Computed Young's modulus and formation energy of selected crystals that contain sulfur

This file covers 17 crystals that contain sulfur. Their Young's modulus and formation energy are results of calculations with PBEsol in the unnamed code, not measured values.

```
crystal        structure  Young's modulus (GPa)  formation energy (eV/atom)
Y4Cu4Se3SO4         I4mm                  109.5                     −2.0419
SrAlGaS4          P4/nbm                   59.3                     −1.3424
MgZn5S6             Pmm2                   80.7                     −0.9220
ZnGaCuS3              Cm                   94.5                     −0.6724
Zn3HgSeS3            R3m                   70.9                     −0.6215
Cd4SeS3             P3m1                   46.1                     −0.6201
AlGaAg2S4           P3m1                   83.5                     −0.5807
GaCuSeS               Cc                   90.0                     −0.5365
SnPb3S4             Cmmm                   82.5                     −0.5363
GaCd2AgSe3S           Cm                   47.7                     −0.5100
CdSn4S5               I4                   63.8                     −0.4772
PtSn3SeS7            R3m                   67.8                     −0.4416
WS3               P4/ncc                   49.9                     −0.3514
Hg5Se2S3           I-4m2                   41.4                     −0.1996
AgSbS2               R3m                   43.1                     −0.1504
Hg4Te3S            P-43m                   31.9                     −0.1383
CuAg2SeC3S2N3         Cm                   25.8                      0.2785
```

The formation energy and the Young's modulus broadly move in opposite directions: where the formation energy is higher, the Young's modulus is usually lower. One case that departs from this is GaCuSeS, whose formation energy of −0.5365 eV/atom exceeds the −1.3424 eV/atom of SrAlGaS4, while its Young's modulus of 90.0 GPa is higher than the 59.3 GPa of SrAlGaS4. PtSn3SeS7 and Cd4SeS3 also do not follow the tendency. The formation energy of PtSn3SeS7 is −0.4416 eV/atom and that of Cd4SeS3 is −0.6201 eV/atom, so PtSn3SeS7 has the higher formation energy. Its Young's modulus, however, is 67.8 GPa, which is higher than the 46.1 GPa of Cd4SeS3.